Listed here are 21 crystals of space group Pm with their density, formation energy and mean nearest-neighbour distance. The values were calculated with PET-MAD-S 1.6, using UPET. Mean atomic masses are derived from the formulae, not from the calculations.

| crystal | mean atomic mass (u) | density (g/cm³) | formation energy (eV/atom) | mean nearest-neighbour distance (Å) |
|---|---|---|---|---|
| Si3CN4 | 19.04 | 3.0 | -0.49 | 1.6359 |
| ZnCd2HgTe2Se2 | 112.99 | 6.2 | -0.57 | 2.6164 |
| Zn2InAgSe4 | 83.67 | 5.5 | -0.65 | 2.4777 |
| GaIn5Sb3As3 | 102.82 | 5.6 | -0.28 | 2.6514 |
| GeSn2N4 | 52.30 | 5.8 | 0.12 | 1.9381 |
| InAu | 155.89 | 11.8 | -0.17 | 2.7799 |
| YSc6Ga3N10 | 35.39 | 5.2 | -1.52 | 2.1403 |
| Si3Ge5 | 55.93 | 4.3 | 0.02 | 2.4073 |
| AlGa2BAs4 | 59.62 | 4.9 | -0.29 | 2.2758 |
| Ga2InAs3 | 79.84 | 5.4 | -0.40 | 2.4855 |
| HfTi7Si8 | 46.14 | 5.1 | -0.80 | 2.4841 |
| Al3InAsPN2 | 41.21 | 4.1 | -0.61 | 2.0438 |
| TaNb4C2N3 | 61.86 | 9.2 | -1.03 | 2.2357 |
| Ga3InN4 | 47.50 | 6.4 | -0.49 | 1.9638 |
| Zr4GeBi7 | 158.37 | 10.2 | -0.35 | 3.0230 |
| Si4GeSn2C5 | 40.20 | 4.9 | 0.26 | 1.9619 |
| ZrHf3Si4 | 92.38 | 9.0 | -0.89 | 2.5638 |
| NaLaZn2Cd2P4 | 64.14 | 5.0 | -0.66 | 2.6031 |
| AlGa2InSbAs3 | 78.47 | 5.1 | -0.39 | 2.4984 |
| Zr3Si2GeN8 | 36.75 | 4.4 | -1.13 | 1.8494 |
| MgPdPt2N3F3 | 61.99 | 7.9 | -0.59 | 1.9263 |

- As a rule, though not without exceptions, the crystals whose mean nearest-neighbour distance is larger also have the higher mean atomic mass.
- One exception is HfTi7Si8: its mean nearest-neighbour distance of 2.4841 Å is larger than the 1.9263 Å of MgPdPt2N3F3, but its mean atomic mass, 46.14 u, is lower than that of MgPdPt2N3F3, 61.99 u.
- The mean nearest-neighbour distance is largest for Zr4GeBi7 and smallest for Si3CN4, the two values being 3.0230 Å and 1.6359 Å.